**Bulk modulus, Poisson's ratio, shear modulus and entropy at 298 K in crystals with the antifluorite structure, computed values**

We ran PET-OMAD-S calculations in UPET 0.3.1 for 9 crystals with the antifluorite structure. The table shows the resulting bulk modulus, Poisson's ratio, shear modulus and entropy at 298 K.

| crystal | bulk modulus (GPa) | Poisson's ratio | shear modulus (GPa) | entropy at 298 K (J/(K·mol of atoms)) |
|---|---|---|---|---|
| K2Se | 16.04 | 0.2924 | 7.73 | 45.31 |
| Ga2Au | 84.37 | 0.4336 | 11.71 | 42.87 |
| Na2Te | 19.10 | 0.2865 | 9.51 | 42.62 |
| Ga2Pt | 123.92 | 0.3961 | 27.67 | 38.77 |
| Na2Se | 23.30 | 0.2519 | 13.86 | 37.83 |
| Ir2P | 290.26 | 0.3585 | 90.67 | 30.66 |
| Mg2Ge | 48.56 | 0.2073 | 35.31 | 30.60 |
| Li2Se | 33.78 | 0.2141 | 23.86 | 25.65 |
| Al2Cu | 98.98 | 0.2708 | 53.57 | 25.60 |

Crystals with a higher shear modulus tend to have a lower entropy at 298 K. The trend is not strict. For Ir2P the shear modulus is 90.67 GPa, for Li2Se it is 23.86 GPa. So Ir2P has the higher shear modulus. But the entropy at 298 K of Ir2P (30.66 J/(K·mol of atoms)) is higher than that of Li2Se (25.65 J/(K·mol of atoms)).